Computed values of static permittivity, formation energy and refractive index for crystals that contain zirconium

Calculations with r2SCAN+D3(BJ) in the unnamed code were carried out for 8 crystals that contain zirconium, and the resulting static permittivity, formation energy and refractive index are tabulated below. No calculation is needed for the mean atomic mass, which is determined by the formula of each crystal.

```
crystal     structure  static relative permittivity  formation energy (eV/atom)  long-wavelength refractive index  mean atomic mass (u)
Ba2ZrPdO6       Fm-3m                         22.95                       -2.68                              2.53                  56.8
BaSrZrPdO6      F-43m                         26.68                       -2.67                              2.46                  51.9
Sr2ZrPdO6       Fm-3m                         27.55                       -2.67                              2.40                  46.9
ZrO2         P4_2/mnm                         33.24                       -3.71                              2.16                  41.1
ZrGeO4       I4_1/amd                         14.37                       -2.82                              2.04                  38.0
ZrO2         I4_1/amd                         14.94                       -3.71                              2.03                  41.1
Zr2SiGeO8       I-4m2                         13.65                       -3.13                              2.00                  34.3
ZrSiO4       I4_1/amd                         12.18                       -3.46                              1.97                  30.6
```

Of the crystals listed, ZrO2 (P4_2/mnm) has the highest static permittivity (33.24), while ZrSiO4 has the lowest static permittivity (12.18). Crystals with a higher refractive index are generally found to have a higher static permittivity as well, although the trend is not followed in every case.

An exception to this is found in Ba2ZrPdO6 and ZrO2 (P4_2/mnm). The refractive index of Ba2ZrPdO6 is higher (2.53 against 2.16), yet its static permittivity is lower, at 22.95 compared with 33.24. The table may be divided into the 3 crystals that contain palladium and the others. The mean static permittivity is 25.73 in the first group and 17.68 in the second.